Using MACE 0.3.16 with MACE-MPA-0, the longitudinal speed of sound, Debye temperature and shear modulus of 8 crystals of space group P2/c were calculated, and they are listed in the following table.

\begin{tabular}{lrrr}
\hline
crystal & longitudinal speed of sound (km/s) & elastic Debye temperature (K) & shear modulus (GPa) \\
\hline
LiAuTe4 & 2.31 & 123 & 8.57 \\
TaGaO4 & 6.09 & 479 & 81.20 \\
DyTaO4 & 4.99 & 380 & 63.35 \\
ScTaO4 & 6.22 & 467 & 68.88 \\
TiAl4Mo & 7.12 & 490 & 60.38 \\
NbMoAs4 & 5.68 & 406 & 77.97 \\
LaTaO4 & 5.29 & 381 & 57.65 \\
LuNbO4 & 5.50 & 413 & 61.40 \\
\hline
\end{tabular}

The Debye temperature and the longitudinal speed of sound tend to rise together: a higher Debye temperature usually goes with a higher longitudinal speed of sound. The tendency does not hold for TaGaO4 and ScTaO4. Although the Debye temperature of TaGaO4 is higher (479 K against 467 K), its longitudinal speed of sound is lower (6.09 km/s against 6.22 km/s). The Debye temperature ranges from 123 K for LiAuTe4 to 490 K for TiAl4Mo.